The following table reports calculated band gaps for 18 crystals that contain strontium. The calculations were made with PBE0@PBE, and GPAW 26.7.0 was used throughout. These calculations start from structures that had been relaxed with PBE. The mean atomic mass is not a result of the calculations. It follows directly from the chemical formula.

| crystal | structure | mean atomic mass (u) | band gap (eV) |
|---|---|---|---|
| CsSrCl3 | P1 | 65 | 7.02 |
| Sr4ZrSn3O12 | P4/m | 49 | 4.98 |
| Sr2HfSnO6 | I4/m | 57 | 6.31 |
| CsSrI3 | P1 | 120 | 5.32 |
| Sr2TaInN4 | C2/m | 66 | 2.15 |
| Sr3CdF8 | Pm-3m | 44 | 7.65 |
| SrHfAl2O6 | P4/mmm | 42 | 4.60 |
| NaSr3BiO6 | R-3c | 54 | 4.00 |
| SrHfAl2O6 | Imm2 | 42 | 6.66 |
| SrAl2SnO6 | R3 | 36 | 4.45 |
| Cs2SrPbF6 | Fm-3m | 67 | 7.01 |
| BaSrHf2O6 | Fm-3m | 68 | 6.03 |
| Sr2TeO | R-3m | 80 | 2.48 |
| SrAgOF | P4/nmm | 58 | 2.26 |
| SrI2 | Pnma | 114 | 5.48 |
| SrCaHf2O6 | I-42m | 58 | 6.71 |
| Sr2ZrHfO6 | C2/m | 54 | 6.31 |
| SrHfO3 | Imma | 63 | 6.49 |

Of the crystals in the table, Sr3CdF8 has the largest band gap, at 7.65 eV, and Sr2TaInN4 the smallest, at 2.15 eV. No clear relation between the band gap and the mean atomic mass can be discerned in this table.